Results for point defects in crystals that contain germanium: change in volume per atom and distance to the site's neighbours

We report the change in volume per atom and distance to the site's neighbours of 15 point defects in crystals that contain germanium. All values were computed with SevenNet-0 in SevenNet.

| crystal | crystal structure | defect | change in volume (%) | mean distance to neighbours (Å) |
|---|---|---|---|---|
| Ge5C3 | Pmm2 | 16.7% P | 6.83 | 2.32 |
| GePb | zinc blende | Sb-doped, cell of 32 atoms | 1.61 | 2.99 |
| Pt4Si3Ge | Pm | As-doped, cell of 32 atoms | 1.34 | 2.71 |
| Ta2W2Si5Ge3 | Pm | 20% Al | 1.15 | 2.74 |
| GeO2 | P4_2/mnm | N-doped, cell of 24 atoms | 1.12 | 1.95 |
| WGe2 | Immm | Ta-doped, +0.8% biaxial strain in the (100) plane, cell of 27 atoms | 0.70 | 2.79 |
| TiGe2 | Fddd | 8.33% Ta | 0.22 | 2.80 |
| Si4GeSn | P3m1 | 12.5% P | −0.16 | 2.52 |
| ZrHfTiGeO8 | I-4 | Nb-doped, cell of 48 atoms | −0.24 | 2.16 |
| Ge2Sn | P-3m1 | P-doped, cell of 24 atoms | −0.71 | 2.47 |
| VGe3 | Pm-3n | Al-doped, cell of 32 atoms | −0.77 | 2.90 |
| GeSn4Te5 | I4 | Au-doped, cell of 40 atoms | −1.04 | 2.94 |
| Si2Ge2SnC | P3m1 | 16.7% Ga | −1.43 | 1.97 |
| SiGe2Pb | R3m | 25% Ga | −4.86 | 2.54 |
| Si3Ge2 | R3m | 16.7% B | −7.32 | 2.19 |

Among these crystals, the change in volume per atom is largest for Ge5C3 with 16.7% P (6.83 %). It is smallest for Si3Ge2 with 16.7% B (−7.32 %). In this set, the change in volume per atom does not follow the distance to the site's neighbours in any clear way. We separate the 6 crystals that contain silicon from the rest. Their mean change in volume per atom is −1.88 %, against 0.86 % for the others. The distance to the site's neighbours barely separates Nb-doped ZrHfTiGeO8 (2.16 Å) from Si3Ge2 with 16.7% B (2.19 Å). The change in volume per atom does, with −0.24 % against −7.32 %.